VASP 6.6.1 was used to calculate the distance to the site's neighbours, substitution energy and change in volume per atom of 21 point defects in crystals that contain sulfur with PBE+D3(BJ), and the results were entered in the table.

| crystal | crystal structure | defect | mean distance to neighbours (Å) | substitution energy (eV) | change in volume (%) |
|---|---|---|---|---|---|
| WMoS4 | P-6m2 | N-doped, cell of 24 atoms | 2.01 | 1.7 | -1.302 |
| Al2SeS | P-6m2 | P-doped, cell of 32 atoms | 2.32 | 2.1 | -0.702 |
| TaNbW2S8 | Pmm2 | Mo-doped, cell of 24 atoms | 2.42 | -0.2 | -0.092 |
| VMoS4 | P-6m2 | P-doped, cell of 24 atoms | 2.42 | 1.8 | -1.118 |
| Ta2ZnS4 | P-3m1 | Ni-doped, cell of 28 atoms | 2.42 | -0.4 | -1.268 |
| Sn2SeS3 | P3m1 | V-doped, cell of 24 atoms | 2.47 | -0.5 | -2.397 |
| W2Mo2SeS7 | Cm | Cl-doped, cell of 24 atoms | 2.51 | 1.5 | -0.107 |
| TiMoSe2S2 | P-6m2 | Cl-doped, cell of 24 atoms | 2.53 | -0.7 | 1.122 |
| VBiS4 | P-6m2 | Sn-doped, cell of 24 atoms | 2.58 | -1.0 | -3.530 |
| PtSnSe2S2 | P2/m | Nb-doped, cell of 24 atoms | 2.58 | -0.5 | 2.147 |
| HfSnS4 | P2/m | Sc-doped, +1.5% biaxial strain in the (100) plane, cell of 24 atoms | 2.59 | 0.5 | -2.203 |
| Mo4TeSeS6 | Pm | Br-doped, cell of 24 atoms | 2.64 | 1.4 | 1.358 |
| Hf3Se5S | P3m1 | Sn-doped, cell of 36 atoms | 2.67 | 3.6 | 0.478 |
| GaIn3Se3S | P3m1 | Cd-doped, +3% biaxial strain in the (0001) plane, cell of 32 atoms | 2.68 | 0.8 | -0.862 |
| ZrSeS | P-6m2 | Cl-doped, cell of 24 atoms | 2.68 | -1.1 | -0.591 |
| TiMoS4 | P-6m2 | I-doped, cell of 24 atoms | 2.74 | 1.1 | 2.039 |
| MoTeS | P-3m1 | Sb-doped, cell of 24 atoms | 2.77 | 0.7 | -0.667 |
| Sn2TeSeS2 | P3m1 | Bi-doped, +1% biaxial strain in the (0001) plane, cell of 24 atoms | 2.85 | 0.3 | 0.158 |
| Re2SeS3 | Pm | Bi-doped, cell of 24 atoms | 2.87 | 0.6 | 2.095 |
| BiSbTe2S | R3m | Cd-doped, cell of 35 atoms | 2.91 | 0.2 | -0.941 |
| HfPtSe2S2 | Pm | Sb-doped, cell of 24 atoms | 2.94 | 1.3 | -0.012 |

Between the change in volume per atom and the substitution energy, the table revealed no consistent tendency. Sn-doped Hf3Se5S showed the highest substitution energy in the table (3.6 eV), while the lowest substitution energy, -1.1 eV, was found for Cl-doped ZrSeS.

All defects were neutral. Their energies referred to atoms exchanged with the pure elements.